For 7 crystals that contain tin, the maximum zone-centre phonon frequency without LO shift and volume per atom were calculated with SevenNet-0 using SevenNet 0.13.0. The results are collected in the following table.

\begin{tabular}{lrr}
\hline
crystal & max. phonon at Γ, no LO shift (cm⁻¹) & volume per atom (Å³) \\
\hline
Y2NiSnO6 (P4/mmm) & 824 & 12.47 \\
ZrTiSn2O6 (P4/mmm) & 733 & 13.64 \\
CuAg2Sn (Pm) & 162 & 17.82 \\
ZnCdSn2O4 (P4/mmm) & 273 & 14.34 \\
KLaSn2O6 (I-42m) & 706 & 13.74 \\
AgAu2Sn3 (R-3c) & 129 & 23.86 \\
Co3Cu3Sn2 (Pmm2) & 218 & 13.50 \\
\hline
\end{tabular}

- A higher maximum zone-centre phonon frequency without LO shift generally goes together with a smaller volume per atom in this table.
- KLaSn2O6 and Co3Cu3Sn2 run against this tendency. KLaSn2O6 has the higher maximum zone-centre phonon frequency without LO shift of the two (706 cm⁻¹ against 218 cm⁻¹), yet its volume per atom is larger (13.74 Å³ against 13.50 Å³).
- The volume per atom ranges from 12.47 Å³ for Y2NiSnO6 to 23.86 Å³ for AgAu2Sn3.